**C-axis product of resistivity and mean free path, Drude plasma energy and minimum optical phonon frequency of crystals of space group P3m1**

For 16 crystals of space group P3m1, the c-axis product of resistivity and mean free path, Drude plasma energy and minimum optical phonon frequency were calculated with PBEsol. The calculations were run in the unnamed code, and the results are collected in the table.

```json
[
  {"crystal": "NbAlPC", "c-axis product of resistivity and mean free path (×10⁻¹⁶ Ω m²)": 10.5, "Drude plasma energy (eV)": 4.27, "min. optical phonon at Γ (cm⁻¹)": 156.66},
  {"crystal": "RuMoSiC", "c-axis product of resistivity and mean free path (×10⁻¹⁶ Ω m²)": 19.2, "Drude plasma energy (eV)": 3.90, "min. optical phonon at Γ (cm⁻¹)": 101.14},
  {"crystal": "Ti2AlRu", "c-axis product of resistivity and mean free path (×10⁻¹⁶ Ω m²)": 25.2, "Drude plasma energy (eV)": 3.62, "min. optical phonon at Γ (cm⁻¹)": 97.53},
  {"crystal": "HfTiPC", "c-axis product of resistivity and mean free path (×10⁻¹⁶ Ω m²)": 16.3, "Drude plasma energy (eV)": 3.67, "min. optical phonon at Γ (cm⁻¹)": 184.27},
  {"crystal": "TiMoC", "c-axis product of resistivity and mean free path (×10⁻¹⁶ Ω m²)": 17.6, "Drude plasma energy (eV)": 2.33, "min. optical phonon at Γ (cm⁻¹)": 179.41},
  {"crystal": "InAgAu2Sb", "c-axis product of resistivity and mean free path (×10⁻¹⁶ Ω m²)": 14.1, "Drude plasma energy (eV)": 6.30, "min. optical phonon at Γ (cm⁻¹)": 62.59},
  {"crystal": "Al3CoAg", "c-axis product of resistivity and mean free path (×10⁻¹⁶ Ω m²)": 27.3, "Drude plasma energy (eV)": 4.58, "min. optical phonon at Γ (cm⁻¹)": 146.61},
  {"crystal": "NiCuSn", "c-axis product of resistivity and mean free path (×10⁻¹⁶ Ω m²)": 8.8, "Drude plasma energy (eV)": 6.33, "min. optical phonon at Γ (cm⁻¹)": 103.69},
  {"crystal": "TiTa3C2", "c-axis product of resistivity and mean free path (×10⁻¹⁶ Ω m²)": 13.3, "Drude plasma energy (eV)": 3.23, "min. optical phonon at Γ (cm⁻¹)": 27.05},
  {"crystal": "Cu2AgRu", "c-axis product of resistivity and mean free path (×10⁻¹⁶ Ω m²)": 12.4, "Drude plasma energy (eV)": 6.26, "min. optical phonon at Γ (cm⁻¹)": 64.48},
  {"crystal": "TaSi2C3", "c-axis product of resistivity and mean free path (×10⁻¹⁶ Ω m²)": 14.2, "Drude plasma energy (eV)": 2.76, "min. optical phonon at Γ (cm⁻¹)": 83.66},
  {"crystal": "HfWC", "c-axis product of resistivity and mean free path (×10⁻¹⁶ Ω m²)": 46.0, "Drude plasma energy (eV)": 1.61, "min. optical phonon at Γ (cm⁻¹)": 118.12},
  {"crystal": "Ti2AlAg", "c-axis product of resistivity and mean free path (×10⁻¹⁶ Ω m²)": 100.8, "Drude plasma energy (eV)": 2.62, "min. optical phonon at Γ (cm⁻¹)": 83.33},
  {"crystal": "AuPdSiSb", "c-axis product of resistivity and mean free path (×10⁻¹⁶ Ω m²)": 12.0, "Drude plasma energy (eV)": 6.64, "min. optical phonon at Γ (cm⁻¹)": 52.72},
  {"crystal": "NbVB", "c-axis product of resistivity and mean free path (×10⁻¹⁶ Ω m²)": 13.8, "Drude plasma energy (eV)": 4.48, "min. optical phonon at Γ (cm⁻¹)": 204.17},
  {"crystal": "TaNbMo", "c-axis product of resistivity and mean free path (×10⁻¹⁶ Ω m²)": 5.7, "Drude plasma energy (eV)": 7.60, "min. optical phonon at Γ (cm⁻¹)": 142.15}
]
```

The minimum optical phonon frequency cannot be told from the Drude plasma energy here, since no clear relation between the two is found.